**Crystals that contain strontium and their calculated bulk modulus, formation energy and shear modulus**

For 6 crystals that contain strontium, the bulk modulus, formation energy and shear modulus were computed at the PBE level with VASP 6.6.1. The results are collected in the table.

| crystal | bulk modulus (GPa) | formation energy (eV/atom) | shear modulus (GPa) |
|---|---|---|---|
| Sr3Ca5 (I4/mmm) | 14.73 | 0.019 | 7.2 |
| Sr4H4BrCl3 (I4mm) | 36.29 | −1.536 | 20.7 |
| SrGe2PbO6 (P4/mmm) | 157.68 | −1.744 | 108.5 |
| Sr2CaMgC4O12 (Pm) | 68.46 | −2.215 | 26.7 |
| BaSrLiReO6 (F-43m) | 88.67 | −2.336 | 45.6 |
| BaSrNb2O6 (Fm-3m) | 172.17 | −2.855 | 85.7 |

Where the bulk modulus is higher, the formation energy is, as a rule, lower. Against this trend, the formation energy of SrGe2PbO6 (−1.744 eV/atom) is higher than that of Sr2CaMgC4O12 (−2.215 eV/atom), even though the bulk modulus of SrGe2PbO6 (157.68 GPa) is higher than that of Sr2CaMgC4O12 (68.46 GPa). Of all entries, the formation energy is highest for Sr3Ca5 (0.019 eV/atom) and lowest for BaSrNb2O6 (−2.855 eV/atom).